This page collects 18 crystals of space group R-3c together with their mean nearest-neighbour distance, density and band gap, which we calculated with PBEsol using SIESTA. Note on the columns: the mean atomic mass follows from the formula alone and does not depend on the calculations.

```
crystal  mean atomic mass (u)  mean nearest-neighbour distance (Å)  density (g/cm³)  band gap (eV)
Lu2O3                      80                               2.1719              9.9            3.9
NiBiO3                     63                               2.0226              9.5            0.0
Cu5Mo                      69                               2.5407              9.4            0.0
LiOsO3                     49                               1.9197              8.3            0.0
LaCoO3                     49                               2.0151              7.5            0.0
LuBO3                      47                               1.5557              6.9            5.0
La2O3                      65                               2.3888              6.3            3.7
Ag2F3                      55                               2.2780              5.9            0.0
PdF3                       41                               2.0116              5.4            0.0
Y2O3                       45                               2.2245              5.2            4.4
Ag2Cl3                     64                               2.6064              4.8            0.0
NiH3                       15                               1.5721              4.5            0.0
FeCO3                      23                               1.4643              4.1            0.0
NiCl3                      41                               2.2791              3.8            0.0
CdCS3                      44                               1.9129              3.7            0.7
AlBO3                      17                               1.4957              3.6            5.7
ScBO3                      21                               1.5328              3.5            4.3
AlF3                       21                               1.8189              3.3            7.7
```

Sorting the table by mean nearest-neighbour distance shows the mean atomic mass mostly rising with it, so crystals with a larger mean nearest-neighbour distance usually have a higher mean atomic mass. The tendency does not hold for NiCl3 and LiOsO3. Although the mean nearest-neighbour distance of NiCl3 is larger (2.2791 Å against 1.9197 Å), its mean atomic mass is lower than that of LiOsO3 (41 u against 49 u).

The same happens with NiH3 and FeCO3: although the mean nearest-neighbour distance of NiH3 is larger (1.5721 Å compared with 1.4643 Å), the mean atomic mass of NiH3 is lower, at 15 u against 23 u for FeCO3. Of all the crystals in the table, Ag2Cl3 has the largest mean nearest-neighbour distance at 2.6064 Å, while FeCO3 has the smallest at 1.4643 Å.